## Table of change in volume per atom, distance to the site's neighbours, substitution energy and gap between filled and empty levels for point defects in crystals that contain silicon

Values of change in volume per atom, distance to the site's neighbours, substitution energy and gap between filled and empty levels are given for 8 point defects in crystals that contain silicon. All were calculated with PBEsol in the unnamed plane-wave code.

| crystal | crystal structure | defect | change in volume (%) | mean distance to neighbours (Å) | substitution energy (eV) | gap between filled and empty levels (eV) |
|---|---|---|---|---|---|---|
| SiO2 | P4_12_12 | Zn-doped, cell of 24 atoms | 2.1 | 1.86 | 9.30 | 0.10 |
| SiGe4SnN8 | I-4 | Al-doped, cell of 28 atoms | 0.3 | 1.87 | -1.26 | 0.00 |
| In2Si2O7 | Fd-3m | Ge-doped, cell of 44 atoms | 1.3 | 1.89 | 3.02 | 1.84 |
| TiSi2Ge3N8 | Pm | C-doped, cell of 42 atoms | 0.9 | 1.90 | 3.59 | 0.49 |
| YScSi2O7 | C2 | Sb-doped, cell of 33 atoms | 2.9 | 1.96 | 6.53 | 0.55 |
| Si3Ge6Sn | Cm | P-doped, cell of 30 atoms | 0.1 | 2.39 | 0.41 | 0.00 |
| MoSi2 | P6_222 | Zr-doped, cell of 27 atoms | 2.2 | 2.67 | 0.16 | 0.00 |
| Si3Ge3Sn2 | P3m1 | In-doped, cell of 32 atoms | 1.1 | 2.69 | 0.64 | 0.00 |

Where the gap between filled and empty levels is larger, the substitution energy is mostly higher as well. An exception is Ge-doped In2Si2O7: its gap between filled and empty levels is larger than that of Zn-doped SiO2 (1.84 eV against 0.10 eV), but its substitution energy is lower (3.02 eV against 9.30 eV). The 3 crystals that contain oxygen have a mean gap between filled and empty levels of 0.83 eV, the remaining ones a mean of 0.10 eV. All defects are in the neutral charge state, and their energies are given for exchange of atoms with the pure elements.